Calculated minimum direct gap, ionisation energy and mean nearest-neighbour distance for films that contain hafnium

Values of minimum direct gap, ionisation energy and mean nearest-neighbour distance for 14 films that contain hafnium are given below. They were computed with the unnamed code using PBEsol.

<table>
<tr><th>crystal</th><th>crystal structure</th><th>film</th><th>minimum direct gap (eV)</th><th>ionisation energy (eV)</th><th>mean nearest-neighbour distance (Å)</th></tr>
<tr><td>HfTiSe4(010)</td><td>Pc</td><td>19.4 Å</td><td>0.492</td><td>5.7</td><td>2.562</td></tr>
<tr><td>MgHfIn2O6(11-20)</td><td>P-3m1</td><td>3.5 Å</td><td>2.120</td><td>6.2</td><td>2.026</td></tr>
<tr><td>Hf2N2O(100)</td><td>C2/m</td><td>11.1 Å</td><td>2.131</td><td>4.8</td><td>2.074</td></tr>
<tr><td>HfCdO3(11-20)</td><td>R3c</td><td>11.0 Å</td><td>2.276</td><td>6.4</td><td>2.048</td></tr>
<tr><td>HfTiO4(001)</td><td>P2/c</td><td>5.1 Å</td><td>2.929</td><td>6.1</td><td>1.914</td></tr>
<tr><td>HfNF(110)</td><td>half-Heusler</td><td>12.7 Å</td><td>3.454</td><td>5.0</td><td>2.152</td></tr>
<tr><td>SrHfO3(100)</td><td>Pnma</td><td>8.7 Å</td><td>3.636</td><td>5.9</td><td>2.099</td></tr>
<tr><td>HfGeO4(101)</td><td>I4_1/a</td><td>4.4 Å</td><td>3.648</td><td>7.1</td><td>1.798</td></tr>
<tr><td>ScHfTaO6(100)</td><td>P4_2nm</td><td>9.6 Å</td><td>3.653</td><td>7.8</td><td>1.950</td></tr>
<tr><td>HfO2(001)</td><td>Pbca</td><td>15.2 Å</td><td>3.668</td><td>7.3</td><td>2.048</td></tr>
<tr><td>La2MgHfO6(11-20)</td><td>R-3</td><td>5.7 Å</td><td>3.766</td><td>5.6</td><td>2.053</td></tr>
<tr><td>ZrHfO4(100)</td><td>I-4m2</td><td>6.0 Å</td><td>3.852</td><td>6.5</td><td>1.982</td></tr>
<tr><td>Sr2ZrHfO6(100)</td><td>I4/m</td><td>11.5 Å</td><td>3.904</td><td>6.0</td><td>2.114</td></tr>
<tr><td>HfSiO4(110)</td><td>I4_1/amd</td><td>4.7 Å</td><td>4.015</td><td>7.9</td><td>1.727</td></tr>
</table>

The largest mean nearest-neighbour distance in the table is that of HfTiSe4(010) (2.562 Å), the smallest that of HfSiO4(110) (1.727 Å). Ionisation energy and mean nearest-neighbour distance tend to move in opposite directions across the table. HfO2(001) departs from the tendency relative to HfTiO4(001): ionisation energy 7.3 eV against 6.1 eV, mean nearest-neighbour distance 2.048 Å against 1.914 Å. Its mean nearest-neighbour distance is thus larger although its ionisation energy is higher.